The table below lists the lattice parameter a and density of 9 crystals of space group Pmmm that contain palladium, all calculated with PBEsol in Quantum ESPRESSO.

```
crystal,a (Å),density (g/cm³)
Fe2CoNi4Pd,3.537,9.5
Pd3Pt3Si2,3.836,14.1
Fe2Ni2PdPt3,3.804,14.6
MnFeNiPd,3.610,9.2
Ni3Pd2Pt3,3.792,15.2
NiPdPtRu,3.763,14.3
Ni3Pd3Si2,3.598,9.4
FeCoCuPd,3.493,9.8
Mn3Ni7PdPt,3.644,10.4
```

Where the lattice parameter a is larger, the density tends to be higher too. The trend does not hold for MnFeNiPd and FeCoCuPd. The lattice parameter a of MnFeNiPd (3.610 Å) exceeds that of FeCoCuPd (3.493 Å), while the density of MnFeNiPd (9.2 g/cm³) is lower than the 9.8 g/cm³ of FeCoCuPd.

The highest density belongs to Ni3Pd2Pt3 (15.2 g/cm³) and the lowest to MnFeNiPd (9.2 g/cm³). The 5 crystals that contain platinum have a mean density of 13.7 g/cm³, while the others average 9.5 g/cm³.